We report the maximum atomic spin moment and gap between filled and empty levels of 12 point defects in crystals that contain bromine. Every value results from a calculation with PBE in CP2K. A preceding relaxation with PBEsol provides the crystal structures used here.

| crystal | crystal structure | defect | max. spin moment of an atom (μB) | gap between filled and empty levels (eV) |
|---|---|---|---|---|
| Cs2SnBr6 | Fm-3m | Cs vacancy, cell of 35 atoms | 0.05 | 0.000 |
| Cs3RbI2Br2 | R-3m | Te-doped, cell of 32 atoms | 0.87 | 0.000 |
| LiCrPBr | P3m1 | Te-doped, cell of 36 atoms | 3.40 | 0.000 |
| BiBrO | – | Pb-doped, sheet, cell of 24 atoms | 0.24 | 0.129 |
| Cs2BrCl | P4/mmm | Br vacancy, +1.2% biaxial strain in the (001) plane, cell of 31 atoms | 0.14 | 0.147 |
| Pb2BrClF2 | P4mm | F vacancy, cell of 23 atoms | 0.29 | 0.149 |
| Cs2IBr | P4/mmm | Te-doped, cell of 32 atoms | 0.98 | 0.222 |
| LiBrO4 | – | Se-doped, sheet, cell of 24 atoms | 0.25 | 0.231 |
| Sr2BBrN2 | R-3m | Sr vacancy, cell of 23 atoms | 0.53 | 0.551 |
| BaBrF | P4/nmm | F vacancy, cell of 23 atoms | 0.28 | 0.603 |
| Sr2H2BrCl | P4mm | H vacancy, cell of 23 atoms | 0.31 | 0.848 |
| K2PdBr4 | P4/mmm | 16.7% Cu | 0.44 | 0.876 |

The 4 crystals that contain caesium have a mean gap between filled and empty levels of 0.092 eV, and the remaining ones a mean gap between filled and empty levels of 0.423 eV. The entries do not reveal a consistent dependence of the gap between filled and empty levels on the maximum atomic spin moment.